Calculated values of minimum direct gap, refractive index and birefringence are given below for 8 crystals of two elements. All were obtained with PBE+D3(BJ) using VASP.

| crystal | minimum direct gap (eV) | long-wavelength refractive index | birefringence, extraordinary less ordinary index |
|---|---|---|---|
| GaN (zinc blende) | 1.678 | 2.462 | 0.000 |
| GaP (zinc blende) | 1.852 | 3.219 | 0.000 |
| BiBr3 (P-31m) | 2.592 | 2.224 | −0.295 |
| MgI2 (CdI2 type) | 3.757 | 2.089 | −0.115 |
| ZnCl2 (R-3m) | 4.298 | 1.887 | −0.192 |
| BaCl2 (P-62m) | 4.559 | 1.816 | −0.024 |
| CaBr2 (CdI2 type) | 4.655 | 1.789 | −0.081 |
| LiBr (rock salt) | 5.245 | 1.877 | 0.000 |

The minimum direct gap is mostly smaller where the refractive index is higher. Against this trend, the minimum direct gap of GaP (1.852 eV) is larger than that of GaN (1.678 eV), even though the refractive index of GaP (3.219) is higher than that of GaN (2.462). The minimum direct gap ranges from 1.678 eV for GaN to 5.245 eV for LiBr.